For 8 crystals of three elements, I calculated the static permittivity and elastic constant C12 with PBEsol, using Quantum ESPRESSO 7.5. The values are collected below.

| crystal | static relative permittivity | C12 (GPa) |
|---|---|---|
| ZrHfO4 (I4_1/a) | 51.5 | 134.3 |
| CsZnF3 (cubic perovskite) | 9.8 | 59.0 |
| MgZnO2 (P-6m2) | 11.7 | 138.0 |
| YAlN2 (P-4m2) | 12.0 | 68.6 |
| ScGa5N6 (P-4m2) | 11.2 | 60.0 |
| ZrIrSb (half-Heusler) | 22.1 | 118.2 |
| CsCdF3 (cubic perovskite) | 9.9 | 38.3 |
| Hf2SN2 (P6_3/mmc) | 19.8 | 170.6 |

The elastic constant C12 and the static permittivity broadly rise together. Crystals with a higher elastic constant C12 mostly also have a higher static permittivity. This does not hold for MgZnO2 and ZrIrSb. Although the elastic constant C12 of MgZnO2 is higher (138.0 GPa compared with 118.2 GPa), its static permittivity is lower (11.7 compared with 22.1).

Hf2SN2 and ZrHfO4 do not follow the tendency either. For Hf2SN2 the elastic constant C12 is higher (170.6 GPa, as opposed to 134.3 GPa for ZrHfO4), whereas its static permittivity is lower, 19.8 compared with 51.5. CsZnF3 shows the lowest static permittivity (9.8), and ZrHfO4 the highest (51.5).